**Table of band gap, surface energy, electron affinity and ionisation energy for films with (11-20) faces**

Below are the band gap, surface energy, electron affinity and ionisation energy of 12 films with (11-20) faces. All values come from LDA calculations run in CP2K.

```
crystal            crystal structure    film  band gap (eV)  surface energy (J/m²)  electron affinity (eV)  ionisation energy (eV)
GaInSb2(11-20)                  P3m1   4.5 Å            1.2                   0.44                    3.96                    5.20
Cd2HgTe2Se(11-20)               P3m1   6.7 Å            1.3                   0.33                    4.06                    5.33
GaInP2(11-20)                    R3m   7.9 Å            0.9                   0.84                    4.29                    5.22
MgZnSeS(11-20)                  P3m1   6.1 Å            2.6                   0.52                    3.53                    6.14
Ga2SbP(11-20)                   P3m1   6.1 Å            0.3                   0.62                    4.90                    5.17
CdPbSeS(11-20)                   R3m   4.0 Å            1.6                   0.27                    3.65                    5.27
AlInAs2(11-20)                  P3m1  10.4 Å            1.2                   0.65                    4.04                    5.24
CsICl2(11-20)                   R-3m  15.0 Å            1.9                   0.16                    4.02                    5.87
Ge2SnTe2Se(11-20)               P3m1   6.3 Å            0.4                   0.48                    4.42                    4.87
SiGe2Pb(11-20)                  P3m1   8.3 Å            0.3                   0.86                    4.44                    4.77
Cd2SeS(11-20)                   P3m1   6.3 Å            1.9                   0.46                    4.20                    6.05
Ga2AsP(11-20)                    R3m   5.9 Å            0.2                   0.93                    5.08                    5.26
```

- Crystals with a higher ionisation energy tend to have a larger band gap as well, though not in every case.
- One exception is Ga2AsP(11-20) compared with GaInSb2(11-20): Ga2AsP(11-20) has the higher ionisation energy of the two (5.26 eV against 5.20 eV), yet its band gap is smaller (0.2 eV against 1.2 eV).
- If we take only the 3 crystals that contain sulfur, the mean ionisation energy is 5.82 eV. For the rest it is 5.21 eV.
- For the ionisation energy, the range runs from 4.77 eV for SiGe2Pb(11-20) up to 6.14 eV for MgZnSeS(11-20).
- The ionisation energy barely differs between CdPbSeS(11-20) (5.27 eV) and Ga2AsP(11-20) (5.26 eV), yet the band gap is 1.6 eV for the first and 0.2 eV for the second.